Summary of electron affinity, mean nearest-neighbour distance and ionisation energy in films that contain nitrogen

This table covers 6 films that contain nitrogen. Their electron affinity, mean nearest-neighbour distance and ionisation energy were calculated in SIESTA 5.4.2 at the PBE+D3(BJ) level.

```
crystal	crystal structure	film	electron affinity (eV)	mean nearest-neighbour distance (Å)	ionisation energy (eV)
Sn3N4(0001)	P6_3/m	3.4 Å	4.81	2.0656	5.99
MgSnN2(11-20)	R3m	6.8 Å	4.64	2.0352	5.05
Si3N4(0001)	P6_3/m	7.3 Å	3.95	1.6925	5.72
Al2PN(11-20)	R3m	3.5 Å	3.08	1.9466	5.79
CaGeN2(110)	I-42d	5.7 Å	2.52	1.9832	4.11
LuCuIN(11-20)	P3m1	7.4 Å	2.41	2.1466	3.74
```

As the electron affinity rises, the ionisation energy mostly rises too, though not in every case. MgSnN2(11-20) runs against this trend: its electron affinity is larger than that of Al2PN(11-20) (4.64 eV against 3.08 eV), yet its ionisation energy, at 5.05 eV, is lower than the 5.79 eV of Al2PN(11-20). In this set, the electron affinity is largest for Sn3N4(0001) (4.81 eV) and smallest for LuCuIN(11-20) (2.41 eV).